This table holds the effective electron mass, effective hole mass and band gap that I calculated for 8 crystals that contain bismuth. The calculations were done with LDA in SIESTA 5.4.2. I took the crystal structures from a previous relaxation with PBE+D3(BJ).

```
crystal     structure  electron mass (mₑ)  hole mass (mₑ)  band gap (eV)
Bi2S3            Pnma               0.451             1.3          1.111
KYTaBiO6         P4mm               0.430             1.1          1.360
TiHgBi2O6        P4mm               0.586             1.0          1.695
Nb2PbBi2O9     I4/mmm               0.414             0.9          1.207
BiSbS3             Cm               0.199             0.7          0.453
InBi3Se3S3        R3m               0.171             0.6          0.407
TiBeBi2O6        P4mm               0.290             0.6          1.518
Bi4Te3S3           Cm               0.334             0.3          0.452
```

Sorting by effective electron mass shows a tendency: the crystals with a larger effective electron mass mostly have a larger effective hole mass. An exception is Bi4Te3S3: its effective electron mass (0.334 mₑ) is larger than that of BiSbS3 (0.199 mₑ), yet its effective hole mass (0.3 mₑ) is smaller than that of BiSbS3 (0.7 mₑ). The largest value of effective electron mass in this set, 0.586 mₑ, is that of TiHgBi2O6. The smallest, 0.171 mₑ, is that of InBi3Se3S3.